## Crystals that contain nickel: net spin moment per atom and band gap on the k-point mesh

In this section we look at 9 crystals that contain nickel, whose net spin moment per atom and band gap on the k-point mesh were calculated with r2SCAN in VASP and are given in the table below. The starting point for these calculations was a set of structures already relaxed with PBE+U. Gaps under 0.1 eV are given as zero. The mean atomic mass listed in the table follows from the formula of each crystal and does not depend on the calculations.

```json
[
  {"crystal": "Li5Ni5Cu2O12 (C2)", "net moment per atom (μB)": 0.292, "mean atomic mass (u)": 26.97, "gap on the k-point mesh (eV)": 0.0},
  {"crystal": "ScNb2Ni2O9 (Cmc2_1)", "net moment per atom (μB)": 0.215, "mean atomic mass (u)": 35.15, "gap on the k-point mesh (eV)": 0.0},
  {"crystal": "Na2NbNi3O8 (R-3m)", "net moment per atom (μB)": 0.214, "mean atomic mass (u)": 31.64, "gap on the k-point mesh (eV)": 0.0},
  {"crystal": "CoNi2SbO6 (R3)", "net moment per atom (μB)": 0.000, "mean atomic mass (u)": 39.41, "gap on the k-point mesh (eV)": 1.1},
  {"crystal": "Rb2NiF5 (Cmcm)", "net moment per atom (μB)": 0.125, "mean atomic mass (u)": 40.58, "gap on the k-point mesh (eV)": 1.5},
  {"crystal": "Sr7NiPt2O12 (R32)", "net moment per atom (μB)": 0.091, "mean atomic mass (u)": 57.01, "gap on the k-point mesh (eV)": 2.1},
  {"crystal": "Ni3As2O8 (Cmce)", "net moment per atom (μB)": 0.000, "mean atomic mass (u)": 34.92, "gap on the k-point mesh (eV)": 2.3},
  {"crystal": "TlNiPO4 (C2/c)", "net moment per atom (μB)": 0.000, "mean atomic mass (u)": 51.15, "gap on the k-point mesh (eV)": 2.3},
  {"crystal": "Ca2NiF6 (Cmce)", "net moment per atom (μB)": 0.222, "mean atomic mass (u)": 28.09, "gap on the k-point mesh (eV)": 2.3}
]
```

We can see a general tendency here: where the mean atomic mass is higher, the net spin moment per atom is mostly smaller. Looking closely, Rb2NiF5 and Ni3As2O8 do not fit the pattern. The mean atomic mass is 40.58 u for Rb2NiF5 and 34.92 u for Ni3As2O8, while the net spin moment per atom is 0.125 μB for Rb2NiF5 and 0.000 μB for Ni3As2O8, so the net spin moment per atom of Rb2NiF5 is larger. We see the same kind of departure in Sr7NiPt2O12 and CoNi2SbO6. Of the two, Sr7NiPt2O12 has the higher mean atomic mass, with 57.01 u against 39.41 u for CoNi2SbO6, and yet the net spin moment per atom of Sr7NiPt2O12, 0.091 μB, is larger than that of CoNi2SbO6, 0.000 μB. A similar mean atomic mass does not guarantee a similar net spin moment per atom. For ScNb2Ni2O9 and Ni3As2O8 the mean atomic mass is 35.15 u and 34.92 u, but the net spin moment per atom is 0.215 μB and 0.000 μB.